# On the static permittivity, formation energy and density of crystals that contain cadmium

The following table gathers calculated static permittivity, formation energy and density for 8 crystals that contain cadmium. The calculations were performed in VASP at the PBEsol level.

```
crystal      structure  static relative permittivity  formation energy (eV/atom)  density (g/cm³)
CdP2            Pna2_1                            12                     -0.1122             4.22
MgTi2CdO6           R3                            28                     -2.6840             5.05
Mg3Zn2CdTe6         Cm                            10                     -0.5938             4.74
Be4CdS5            R3m                             8                     -0.9103             3.20
Be3CdO4             Pm                             9                     -2.1802             4.46
Mg3CdTe4            Pm                             9                     -0.7091             4.30
CdS2              Pa-3                            14                     -0.3717             4.71
V2Cd2O7           C2/m                            14                     -2.0050             4.71
```

No crystal in the table exceeds MgTi2CdO6 in static permittivity (28), and none falls below Be4CdS5 (8). There is a general tendency for the density to be higher in those crystals whose static permittivity is higher.

The tendency does not hold for CdP2 and Be3CdO4. Although the static permittivity of CdP2 is higher (12 as against 9), its density of 4.22 g/cm³ is lower than the 4.46 g/cm³ of Be3CdO4. Averaged over the 3 crystals that contain oxygen, the static permittivity is 17, compared with 11 for the others.